**Calculated Fermi velocities of crystals of three elements**

Using FLEUR with WC+SOC, we calculated the Fermi velocities of 10 crystals of three elements. Here are the numbers. Before these calculations, all structures were relaxed with PBEsol. The mean atomic mass in the table comes straight from the formula, not from the calculations.

<table>
<tr><th>crystal</th><th>structure</th><th>mean atomic mass (u)</th><th>mean Fermi velocity (×10⁵ m/s)</th></tr>
<tr><td>Ga2SbP</td><td>R-3m</td><td>73.05</td><td>11.161</td></tr>
<tr><td>TaNbC2</td><td>P4/mmm</td><td>74.47</td><td>8.558</td></tr>
<tr><td>ZrTaC2</td><td>P4/mmm</td><td>74.05</td><td>7.307</td></tr>
<tr><td>TaMoC2</td><td>P4/mmm</td><td>75.23</td><td>6.974</td></tr>
<tr><td>TiTaC2</td><td>R-3m</td><td>63.21</td><td>6.688</td></tr>
<tr><td>TaSiC2</td><td>R-3m</td><td>58.26</td><td>6.570</td></tr>
<tr><td>TaVC2</td><td>P4/mmm</td><td>63.98</td><td>5.268</td></tr>
<tr><td>TiNbMo2</td><td>Heusler</td><td>83.17</td><td>5.070</td></tr>
<tr><td>TiNbAl2</td><td>Heusler</td><td>48.68</td><td>3.276</td></tr>
<tr><td>TiNbRu2</td><td>Heusler</td><td>85.73</td><td>3.126</td></tr>
</table>

For this set of crystals, knowing the Fermi velocity tells us little about the mean atomic mass.